Using the unnamed code and the PBE0 method, we computed the band gap and bulk modulus for 7 crystals that contain titanium, and the table gathers them in one place. A calculation of this sort does not reveal whether all of these crystals can be synthesised. Several may exist only on paper.

```
crystal                band gap (eV)  bulk modulus (GPa)
ZrTiNi2Ge2 (P-4m2)              1.46              158.36
TiO2 (rutile)                   4.20              242.71
ZrTi3Ni4Ge4 (P-43m)             1.49              161.83
Zr3TiNi4Ge4 (P-43m)             1.45              155.71
TiNiGe (half-Heusler)           1.53              166.24
HfTiO4 (I4_1md)                 4.80              229.71
Hf3TiO8 (Immm)                  5.08              228.90
```

The bulk modulus ranges from 155.71 GPa for Zr3TiNi4Ge4 up to 242.71 GPa for TiO2. Crystals with a higher bulk modulus tend to have a larger band gap as well. Compare TiO2 and Hf3TiO8: the bulk modulus is higher for TiO2 (242.71 GPa, against 228.90 GPa), while the band gap is smaller (4.20 eV, against 5.08 eV).